The electron affinity, ionisation energy and band gap of 9 films with (0001) faces were computed in GPAW 26.7.0 at the WC level and are listed here. Structures come from a prior relaxation with PBE.

```
crystal         crystal structure                     film  electron affinity (eV)  ionisation energy (eV)  band gap (eV)
SiO2(0001)                      –    9 Å, O at the surface                     4.7                    8.40            3.6
GeO2(0001)                 P3_221                    9.6 Å                     4.8                    8.15            3.4
Si5S2O8(0001)                   –    9 Å, S at the surface                     4.3                    7.12            2.8
Si5Se2O8(0001)                  –   9 Å, Se at the surface                     4.1                    6.43            2.4
Ge3N4(0001)                P6_3/m                    4.7 Å                     5.8                    6.16            0.4
AlGaO3(0001)                  R-3                    4.5 Å                     3.3                    6.01            2.7
Tl6TeO6(0001)                 R-3                   11.2 Å                     2.6                    4.29            1.7
SrCd2P2(0001)               P-3m1                   22.0 Å                     3.7                    4.26            0.6
CsRb2Bi(0001)                   –  12 Å, Cs at the surface                     1.8                    1.93            0.1
```

The band gap and the ionisation energy mostly rise together across the table. Tl6TeO6(0001) and Ge3N4(0001) run against this tendency: Tl6TeO6(0001) has the larger band gap (1.7 eV against 0.4 eV), yet its ionisation energy is lower, 4.29 eV against 6.16 eV. Of all entries, SiO2(0001) reaches the largest band gap (3.6 eV) and CsRb2Bi(0001) the smallest (0.1 eV). A mean band gap of 2.8 eV holds for the 6 crystals that contain oxygen. The remaining ones average 0.4 eV.